## Table of ionisation energy, electron affinity and band gap for films with (001) faces

I calculated the ionisation energy, electron affinity and band gap of 10 films with (001) faces with HSE06, using VASP, and put the results in the table below. For the structures I used PBEsol relaxations done in advance, with a different method from the one used here.

| crystal | crystal structure | film | ionisation energy (eV) | electron affinity (eV) | band gap (eV) |
|---|---|---|---|---|---|
| RbTcO4(001) | I4_1/a | 13.1 Å | 8.6 | 3.7 | 4.90 |
| CaBr2(001) | Pnnm | 4.3 Å | 8.3 | 2.2 | 6.03 |
| KF(001) | rock salt | 21.2 Å | 7.6 | 0.8 | 6.73 |
| SnS2(001) | Fd-3m | 5.2 Å | 6.6 | 4.3 | 2.30 |
| KI(001) | – | 10 Å, K at the surface | 6.4 | 1.4 | 5.01 |
| CsI(001) | rock salt | 15.3 Å | 6.2 | 1.2 | 4.92 |
| InS(001) | Pnnm | 3.9 Å | 5.9 | 3.7 | 2.21 |
| InI(001) | Cmcm | 7.0 Å | 5.6 | 3.2 | 2.34 |
| PdRuSi2(001) | P2_1 | 4.7 Å | 5.1 | 4.5 | 0.55 |
| PbSe(001) | rock salt | 9.3 Å | 4.7 | 3.5 | 1.17 |

In general, the band gap goes down as the electron affinity goes up. Where the electron affinity is larger, the band gap tends to be smaller. One case that doesn't fit is CaBr2(001) compared with CsI(001). The electron affinity of CaBr2(001) is 2.2 eV and that of CsI(001) is 1.2 eV, but the band gap of CaBr2(001) (6.03 eV) is larger than the 4.92 eV of CsI(001). Another exception is SnS2(001): its electron affinity is larger than that of PbSe(001) (4.3 eV against 3.5 eV), yet its band gap is larger (2.30 eV against 1.17 eV).